# Computed distance to the site's neighbours and change in volume per atom of point defects in crystals that contain zirconium

For 6 point defects in crystals that contain zirconium, the distance to the site's neighbours and change in volume per atom were computed at the SevenNet-l3i5 level with SevenNet. The values are given in the table.

```
crystal     crystal structure                      defect  mean distance to neighbours (Å)  change in volume (%)
Sr2ZrRuO6                I4/m                     16.7% F                           2.2436                  2.85
Zr2SeO3                  Pmm2  Nb-doped, cell of 24 atoms                           2.0870                 −1.05
ZrO2                   P2_1/c  Pb-doped, cell of 24 atoms                           2.2506                  1.55
Ba3ZrRu2O9           P6_3/mmc  Pb-doped, cell of 30 atoms                           2.9451                 −0.54
ZrHfTi2Si8                 Pm   W-doped, cell of 24 atoms                           2.6817                 −0.58
ZrV2              cubic Laves  Hf-doped, cell of 24 atoms                           3.0733                 −0.21
```

The values gave no indication of a clear link between the distance to the site's neighbours and the change in volume per atom. Among these crystals, the change in volume per atom was largest for Sr2ZrRuO6 with 16.7% F, with 2.85 %, and smallest for Nb-doped Zr2SeO3, with −1.05 %.